# Change in volume per atom and density of states near the Fermi level in a set of point defects in crystals that contain carbon

Below are the change in volume per atom and density of states near the Fermi level of 7 point defects in crystals that contain carbon. We calculated them with r2SCAN, using the unnamed code.

| crystal | crystal structure | defect | change in volume (%) | DOS within 0.4 eV of the Fermi level (states/eV per atom) |
|---|---|---|---|---|
| YC2 | I4/mmm | Ge-doped, cell of 24 atoms | 3.4 | 0.3 |
| HfNb3C2N2 | P-6m2 | O-doped, cell of 32 atoms | 0.2 | 0.3 |
| Nb2AlC | P6_3/mmc | Mo-doped, cell of 32 atoms | -0.6 | 0.4 |
| Zr2Mo2SiC3 | P6_3mc | 8.33% Sc | -0.3 | 0.4 |
| Ti2AlC | P6_3/mmc | 25% Sn | 1.9 | 0.4 |
| Ga2Mo2C | P6_3/mmc | Ge-doped, cell of 40 atoms | 0.2 | 0.4 |
| TaNbCN | Pmm2 | Ge-doped, cell of 32 atoms | 3.8 | 0.5 |

The largest change in volume per atom belongs to Ge-doped TaNbCN, with 3.8 %. The smallest change in volume per atom belongs to Mo-doped Nb2AlC, with -0.6 %. Knowing the density of states near the Fermi level of a crystal here does not help to guess its change in volume per atom.